## Results of a calculation of band gap, electron affinity and ionisation energy for single layers

The following table gives calculated values of band gap, electron affinity and ionisation energy for 9 single layers. The calculations were carried out in PySCF 2.15.1 at the LDA level. Before these calculations, the crystal structures had been relaxed with PBEsol.

| crystal | band gap (eV) | electron affinity (eV) | ionisation energy (eV) |
|---|---|---|---|
| SnS2 | 1.486 | 5.7 | 7.2 |
| WMo2S6 | 1.752 | 4.3 | 6.1 |
| GeSnBi4S8 | 0.537 | 5.4 | 5.9 |
| PtSnSe4 | 0.867 | 4.8 | 5.7 |
| NbReW2S8 | 1.144 | 4.5 | 5.6 |
| GeSnBi4Se8 | 0.432 | 5.1 | 5.5 |
| GeSnBi4Te8 | 0.622 | 4.5 | 5.1 |
| Pb4Se3S | 1.127 | 3.6 | 4.7 |
| Ge4TeSe3 | 0.790 | 3.6 | 4.4 |

Crystals with a higher ionisation energy tend to have a larger electron affinity as well, although the trend is not strict. Not all crystals follow the trend, as WMo2S6 and GeSnBi4Se8 show. The ionisation energy is higher for WMo2S6 (6.1 eV versus 5.5 eV), but the electron affinity of WMo2S6, 4.3 eV, is smaller than that of GeSnBi4Se8, 5.1 eV. Averaged over the 5 crystals that contain tin, the electron affinity comes to 5.1 eV, compared with 4.0 eV for the others.